**Crystals of three elements compared by Young's modulus and maximum zone-centre phonon frequency without LO shift**

Values for Young's modulus and maximum zone-centre phonon frequency without LO shift of 12 crystals of three elements come from PET-OMat-S calculations run in UPET.

| crystal | Young's modulus (GPa) | max. phonon at Γ, no LO shift (cm⁻¹) |
|---|---|---|
| TaCo2Ag (Heusler) | 150 | 226 |
| LaGa3Rh (I4mm) | 64 | 231 |
| AlCuPt (Imm2) | 150 | 273 |
| FeCo6Ni (Pm) | 227 | 277 |
| Zn4TeS3 (P3m1) | 73 | 317 |
| Ti2ZnSi (Pmmm) | 120 | 325 |
| AgGaS2 (I-42d) | 55 | 333 |
| Co3Pd2Si10 (R-3m) | 119 | 376 |
| Ta3MoSi4 (Pm) | 256 | 435 |
| NaCoF4 (Cmmm) | 63 | 560 |
| Al6AsN5 (P31m) | 229 | 694 |
| ZrWO5 (Pm) | 144 | 848 |

ZrWO5 has the highest maximum zone-centre phonon frequency without LO shift (848 cm⁻¹), TaCo2Ag the lowest (226 cm⁻¹). I see no consistent link between the Young's modulus and the maximum zone-centre phonon frequency without LO shift in these data. Similar Young's modulus does not mean similar maximum zone-centre phonon frequency without LO shift: LaGa3Rh and NaCoF4 have 64 GPa and 63 GPa, but 231 cm⁻¹ and 560 cm⁻¹.